For 13 crystals that contain selenium, the density, mean nearest-neighbour distance and formation energy were calculated with rev-vdW-DF2 using VASP, and the results are collected in the table. The mean atomic mass was taken from the chemical formula and was not calculated.

\begin{tabular}{lrrrrr}
\hline
crystal & structure & density (g/cm³) & mean atomic mass (u) & mean nearest-neighbour distance (Å) & formation energy (eV/atom) \\
\hline
Mo3Se4O5 & Amm2 & 4.482 & 57 & 2.010 & -1.118 \\
CrCu2Se4 & P-42m & 5.252 & 71 & 2.309 & -0.245 \\
BePbSeS & P3m1 & 5.599 & 82 & 2.338 & -0.553 \\
PtSeS & R3m & 8.345 & 102 & 2.457 & -0.402 \\
PdSe2 & CdI2 type & 7.359 & 88 & 2.543 & -0.302 \\
Ge4TeSe2S & Pm & 5.231 & 76 & 2.559 & -0.219 \\
Ti2Sn3Se5S5 & P3m1 & 4.830 & 67 & 2.588 & -0.739 \\
Zr2WMoSe8 & Pmm2 & 6.713 & 91 & 2.590 & -0.825 \\
ZnGeTeSe & P-6m2 & 4.707 & 86 & 2.612 & -0.050 \\
PtMoTe2Se2 & P-6m2 & 8.499 & 117 & 2.652 & -0.289 \\
ZrTeSe2 & Pm & 6.149 & 94 & 2.692 & -0.946 \\
CdSn3Se4 & C2/m & 6.124 & 98 & 2.747 & -0.428 \\
Bi2TeSe2 & C2/m & 7.540 & 141 & 2.957 & -0.341 \\
\hline
\end{tabular}

On the whole, the mean atomic mass was higher where the mean nearest-neighbour distance was larger, although the tendency was not strict. Comparing ZnGeTeSe with PtSeS went against the tendency: the mean nearest-neighbour distance of ZnGeTeSe was larger (2.612 Å against 2.457 Å), yet its mean atomic mass was lower (86 u against 102 u). The mean nearest-neighbour distance ranged from 2.010 Å for Mo3Se4O5 to 2.957 Å for Bi2TeSe2, so these two crystals had the smallest and the largest mean nearest-neighbour distance in the set.